## Crystals that contain sulfur: calculated density and formation energy

For 13 crystals that contain sulfur, the density and formation energy were calculated with PBEsol. The program used was SIESTA 5.4.2. The table below shows the results. Only the mean atomic mass does not come from the calculations. It is computed from the formula.

| crystal | structure | mean atomic mass (u) | density (g/cm³) | formation energy (eV/atom) |
|---|---|---|---|---|
| Li4Sn2SO5 | Cm | 31 | 3.89 | -1.716 |
| NaNbS3 | Amm2 | 42 | 3.19 | -1.033 |
| ScAlSeS2 | P2/m | 43 | 3.34 | -1.245 |
| MnCuS2 | R-3m | 46 | 4.82 | -0.414 |
| LiAgS | half-Heusler | 49 | 4.65 | -0.566 |
| PdMoS4 | Imma | 55 | 4.80 | -0.407 |
| NbInS4 | I-4 | 56 | 3.55 | -0.652 |
| ZrSnS4 | Cmmm | 56 | 4.05 | -0.936 |
| Ga6SbPS4 | C2/m | 58 | 5.20 | -0.395 |
| NbCu3Se2S2 | Cmm2 | 63 | 4.95 | -0.499 |
| Cd6TeSeS4 | P3m1 | 84 | 5.19 | -0.567 |
| Sn2SeS | R-3m | 87 | 5.68 | -0.522 |
| Pb5Te4S | I4/mmm | 158 | 8.12 | -0.427 |

Ga6SbPS4 has the highest formation energy, -0.395 eV/atom. Li4Sn2SO5 has the lowest, -1.716 eV/atom. When the crystals are compared by density, those with a higher density mostly also have a higher formation energy. Compare Sn2SeS and PdMoS4. Sn2SeS has the higher density, 5.68 g/cm³ against 4.80 g/cm³. Its formation energy, however, is lower: -0.522 eV/atom against -0.407 eV/atom. Likewise, Li4Sn2SO5 does not follow the tendency when set against NaNbS3. With 3.89 g/cm³, Li4Sn2SO5 has the higher density, while NaNbS3 has 3.19 g/cm³. The formation energy of Li4Sn2SO5, however, is lower: -1.716 eV/atom, where NaNbS3 has -1.033 eV/atom. Split the table in two groups. The 3 crystals that contain tin have a mean formation energy of -1.058 eV/atom, and all others have a mean of -0.620 eV/atom.